The table below lists the Debye temperature, formation energy, mean nearest-neighbour distance and shear modulus of 11 crystals that contain silver, all calculated with PBE in the unnamed code.

\begin{tabular}{lrrrrr}
\hline
crystal & structure & elastic Debye temperature (K) & formation energy (eV/atom) & mean nearest-neighbour distance (Å) & shear modulus (GPa) \\
\hline
InAg7O4 & C2/m & 91.44 & -0.152 & 2.1105 & 3.49 \\
Ag3SI & R3 & 141.93 & -0.132 & 2.6571 & 9.87 \\
Li4Ag4SO3 & Imm2 & 206.08 & -0.902 & 2.0436 & 11.12 \\
Ba2NaCu2AgO4 & P-1 & 210.16 & -1.418 & 2.0587 & 14.69 \\
AgPtSn2 & P-3m1 & 179.80 & -0.287 & 2.7864 & 22.83 \\
AgAu7 & Fm-3m & 159.03 & -0.024 & 2.9378 & 26.19 \\
In2Ag3BiO6 & C2/m & 256.42 & -0.939 & 2.1404 & 27.22 \\
MgZrTlAg & F-43m & 222.89 & -0.043 & 3.0199 & 28.56 \\
VAgO3 & Fd-3m & 345.17 & -1.494 & 2.0106 & 31.15 \\
CuAgPd2 & C2/m & 286.26 & -0.055 & 2.7087 & 47.20 \\
InNi2Ag & P4/mmm & 316.92 & 0.018 & 2.7123 & 51.88 \\
\hline
\end{tabular}

The Debye temperature ranges from 91.44 K for InAg7O4 up to 345.17 K for VAgO3. The shear modulus and the Debye temperature are broadly linked, in that crystals with a higher shear modulus mostly show a higher Debye temperature. One exception is AgAu7. Its shear modulus of 26.19 GPa is higher than the 11.12 GPa of Li4Ag4SO3, but its Debye temperature, at 159.03 K, is lower than that of Li4Ag4SO3, at 206.08 K.

These results say nothing about whether each crystal can be made in practice, and some of the crystals exist only as calculated structures.